# A comparison of change in volume per atom and distance to the site's neighbours in indium-doped crystals

For this report, 17 indium-doped crystals were studied. Their change in volume per atom and distance to the site's neighbours, as calculated with PBE in the unnamed code, are shown in the table.

```
crystal	crystal structure	defect	change in volume (%)	mean distance to neighbours (Å)
MgZnO2	P-4m2	In-doped, cell of 32 atoms	2.8	2.1251
SiC	R3m	In-doped, cell of 40 atoms	2.5	2.1370
BaTiO3	P6_3/mmc	In-doped, cell of 30 atoms	3.9	2.1601
Mg4ZnO5	I4/m	In-doped, cell of 40 atoms	3.4	2.2466
ZrTi2Pb3O9	P4mm	In-doped, cell of 30 atoms	0.0	2.3626
Cs2SnCl6	Fm-3m	In-doped, cell of 36 atoms	-0.2	2.5484
Si6GeSn	P-42m	In-doped, cell of 32 atoms	1.4	2.5821
SiGe3	P2/m	In-doped, cell of 32 atoms	1.3	2.5926
AlAs	zinc blende	In-doped, cell of 54 atoms	0.8	2.6233
Hg3TeS2	P3m1	In-doped, cell of 24 atoms	1.0	2.6538
Zn2CdSe3	P3m1	In-doped, cell of 36 atoms	1.0	2.7283
Cd6TeSe5	P3m1	In-doped, cell of 36 atoms	1.0	2.7558
Sn4As3	R-3m	In-doped, cell of 28 atoms	-0.5	2.8262
GaSb	zinc blende	In-doped, cell of 32 atoms	1.3	2.8323
SnPb2Se3	P-3m1	In-doped, cell of 24 atoms	-0.6	3.0038
SnPbSeS	R3m	In-doped, cell of 28 atoms	-1.5	3.0072
SnPbTeS	R3m	In-doped, cell of 28 atoms	-2.4	3.0171
```

When the crystals are compared, those with a larger distance to the site's neighbours usually show a smaller change in volume per atom, though there may be exceptions. An exception is In-doped GaSb: its distance to the site's neighbours is larger than that of In-doped Cs2SnCl6 (2.8323 Å against 2.5484 Å), yet its change in volume per atom is larger (1.3 % against −0.2 %).